### Computed Drude plasma energy and mean nearest-neighbour distance of selected crystals of two elements

Below are the Drude plasma energy and mean nearest-neighbour distance of 13 crystals of two elements. They were calculated, not measured. The method was PBEsol, and the program was VASP 6.6.1.

| crystal | Drude plasma energy (eV) | mean nearest-neighbour distance (Å) |
|---|---|---|
| NbC2 (P6/mmm) | 10.2 | 1.997 |
| Co3Rh (Cu3Au type) | 6.7 | 2.521 |
| MnS (rock salt) | 6.3 | 2.475 |
| CoCu (P4/nmm) | 6.3 | 2.429 |
| Ni3Pt (Cmmm) | 6.2 | 2.541 |
| SrAu5 (P6/mmm) | 5.9 | 2.869 |
| Ni3Ag (Cu3Au type) | 5.8 | 2.564 |
| MnAl (P4/mmm) | 5.5 | 2.538 |
| ScAl (Fd-3m) | 4.2 | 2.910 |
| Ti3Ni (R-3m) | 4.0 | 2.630 |
| LiHf2 (I4/mmm) | 3.9 | 3.001 |
| Pt2W (Cmcm) | 3.8 | 2.725 |
| TiGe (Cmcm) | 2.7 | 2.544 |

- The highest Drude plasma energy in the table belongs to NbC2, with 10.2 eV. The lowest belongs to TiGe, with 2.7 eV.
- In most pairs of crystals, the one with the higher Drude plasma energy has the smaller mean nearest-neighbour distance.
- Compare SrAu5 with TiGe. SrAu5 has the higher Drude plasma energy of the two, 5.9 eV against 2.7 eV. Its mean nearest-neighbour distance is still larger, 2.869 Å against 2.544 Å. This pair is an exception.
- ScAl and Pt2W likewise contradict the tendency. Of the two, ScAl has the higher Drude plasma energy (4.2 eV versus 3.8 eV). The mean nearest-neighbour distance of ScAl (2.910 Å) is still larger than that of Pt2W (2.725 Å).